**Point defects in crystals that contain copper: change in volume per atom and maximum gap near the Fermi level**

For 10 point defects in crystals that contain copper, the change in volume per atom and maximum gap near the Fermi level were calculated with r2SCAN using the unnamed plane-wave code, and the results are given below.

| crystal | crystal structure | defect | change in volume (%) | max. gap near the Fermi level (eV) |
|---|---|---|---|---|
| AlGaCu2S4 | I-42m | 6.25% Zn | 1.00 | 1.200 |
| CuPN2 | I-42d | 12.5% Ge | 18.44 | 0.855 |
| Cu2O | Pn-3m | 3.12% Ge | 1.02 | 0.541 |
| MgCu2SiSe4 | Pmn2_1 | S-doped, cell of 32 atoms | -1.04 | 1.390 |
| Cu2BiSbS4 | Pmn2_1 | Pb-doped, cell of 32 atoms | 1.26 | 0.803 |
| SrCuSeF | P4/nmm | 12.5% Na | -0.13 | 1.823 |
| GaCuSe2 | I-42d | Cr-doped, cell of 32 atoms | 1.49 | 0.253 |
| GaCd2CuS4 | I-42m | Ag-doped, cell of 40 atoms | 1.44 | 0.993 |
| Cu2AgPS4 | I-42m | Mn-doped, cell of 32 atoms | 1.11 | 1.040 |
| ZnCu2SiS4 | Pmn2_1 | Se-doped, cell of 32 atoms | 1.06 | 1.707 |

Maximum gap near the Fermi level and change in volume per atom tended to move in opposite directions: where the maximum gap near the Fermi level was larger, the change in volume per atom was mostly smaller. Ag-doped GaCd2CuS4 was an exception when compared with Cu2O with 3.12% Ge. Its maximum gap near the Fermi level was larger, 0.993 eV against 0.541 eV, and yet its change in volume per atom was larger, 1.44 % against 1.02 %. The largest maximum gap near the Fermi level was found for SrCuSeF with 12.5% Na, at 1.823 eV. The smallest maximum gap near the Fermi level belonged to Cr-doped GaCuSe2, at 0.253 eV.